In the table I have put together the lattice parameter a, density of states near the Fermi level, minimum optical phonon frequency and maximum zone-centre phonon frequency without LO shift of 8 crystals with the antifluorite structure. I calculated every value myself in the unnamed code at the HISS level.

\begin{tabular}{lrrrr}
\hline
crystal & a (Å) & DOS within 0.2 eV of the Fermi level (states/eV per atom) & min. optical phonon at Γ (cm⁻¹) & max. phonon at Γ, no LO shift (cm⁻¹) \\
\hline
Zn2Si & 5.8758 & 0.152 & 141.2 & 236.8 \\
In2Au & 6.5499 & 0.287 & 115.1 & 122.1 \\
In2Pd & 6.3788 & 0.312 & 128.8 & 153.2 \\
In2Rh & 6.2921 & 0.396 & 146.2 & 168.0 \\
In2Ag & 6.6335 & 0.308 & 99.9 & 128.1 \\
Be2Si & 5.2701 & 0.082 & 383.3 & 451.8 \\
Al2Co & 5.5648 & 0.458 & 273.0 & 340.8 \\
Cd2Si & 6.4098 & 0.140 & 108.0 & 182.7 \\
\hline
\end{tabular}

The lattice parameter a and the minimum optical phonon frequency mostly move in opposite directions: when the lattice parameter a is larger, the minimum optical phonon frequency is usually lower. I noticed at least one case that does not fit. With 6.5499 Å, the lattice parameter a of In2Au is larger than the 6.4098 Å of Cd2Si, but the minimum optical phonon frequency of In2Au is higher, at 115.1 cm⁻¹ against 108.0 cm⁻¹.